### Calculated lattice parameter a and density of crystals of space group P2_13 that contain selenium

Using the unnamed code with PBEsol, lattice parameter a and density were computed for 7 crystals of space group P2_13 that contain selenium, and these values make up the table below. Only the mean atomic mass was obtained without calculation, simply from the formula.

| crystal | a (Å) | density (g/cm³) | mean atomic mass (u) |
|---|---|---|---|
| PdTeSe | 6.36 | 8.09 | 104 |
| RuTeSe | 6.15 | 8.77 | 103 |
| PbSeO | 6.14 | 8.66 | 101 |
| PdAsSe | 6.08 | 7.70 | 87 |
| NiSbSe | 6.03 | 7.87 | 86 |
| MoSeO | 5.56 | 7.37 | 64 |
| GeSeO | 5.60 | 6.33 | 56 |

Next, set lattice parameter a against mean atomic mass. On the whole, the crystals with a larger lattice parameter a are those with a higher mean atomic mass. Against the tendency, GeSeO combines a larger lattice parameter a than MoSeO (5.60 Å against 5.56 Å) with a mean atomic mass that is lower (56 u against 64 u). If only the 3 crystals that contain oxygen are taken, the mean lattice parameter a is 5.77 Å. Without them it is 6.16 Å. At the top of the range stands PdTeSe, with a lattice parameter a of 6.36 Å. At the bottom stands MoSeO, with 5.56 Å.